# Table of effective electron mass and band gap for crystals that contain lead

I ran r2SCAN calculations in the unnamed code on 10 crystals that contain lead to get their effective electron mass and band gap. The table gives the results. The crystal structures were relaxed beforehand with PBE, not with the method used here.

```
crystal        structure  electron mass (mₑ)  band gap (eV)
ZrTi2Pb3O9          P4mm                1.03          2.201
SrY4PbO8            Amm2                0.84          3.401
SrAg4PbO4             C2                0.76          2.116
NaLaTi4Pb2O12      P-42m                0.72          2.072
SrPbBi4O8           Amm2                0.55          1.269
TiSnPb2O6           P4mm                0.55          2.506
YTaPb2O6            Amm2                0.45          3.233
Si2PbN4               Cc                0.25          1.034
Hg5PbS6               Pm                0.23          0.475
Ba4ZrHfPb2O12     P4/mmm                0.20          0.631
```

On the whole, the effective electron mass is larger where the band gap is larger. Compare YTaPb2O6 with SrAg4PbO4: the first has the larger band gap (3.233 eV against 2.116 eV) and still the smaller effective electron mass (0.45 mₑ against 0.76 mₑ). Of all entries, ZrTi2Pb3O9 comes out with the largest effective electron mass (1.03 mₑ), while Ba4ZrHfPb2O12 has the smallest (0.20 mₑ).